# Results for crystals of space group C2: lattice parameter c and linear thermal expansion coefficient at 300 K

This table holds calculated lattice parameter c and linear thermal expansion coefficient at 300 K for 9 crystals of space group C2. The calculations used PBEsol and were run in VASP.

| crystal | c (Å) | linear thermal expansion at 300 K (×10⁻⁶/K) |
|---|---|---|
| Ta3NbP4 | 4.68 | 5.0 |
| TaNb3P4 | 4.69 | 5.2 |
| YScSi2O7 | 4.70 | 1.9 |
| ScInSi2O7 | 4.72 | 2.1 |
| Ta4AsP3 | 4.73 | 5.3 |
| Ta4As3P | 4.81 | 5.7 |
| LaYNb2O8 | 5.11 | 9.4 |
| TeSe5 | 7.11 | 21.8 |
| TeSe | 7.23 | 18.0 |

In most cases, the crystal with the larger lattice parameter c also has the larger linear thermal expansion coefficient at 300 K. The tendency does not hold for YScSi2O7 and Ta3NbP4. Here YScSi2O7 has the larger lattice parameter c, 4.70 Å against 4.68 Å, but a smaller linear thermal expansion coefficient at 300 K, 1.9 ×10⁻⁶/K against 5.0 ×10⁻⁶/K. Of all crystals listed, TeSe5 has the largest linear thermal expansion coefficient at 300 K (21.8 ×10⁻⁶/K) and YScSi2O7 the smallest (1.9 ×10⁻⁶/K).

Not all of these crystals are known to be makeable. The calculations do not settle this, and some exist only on paper.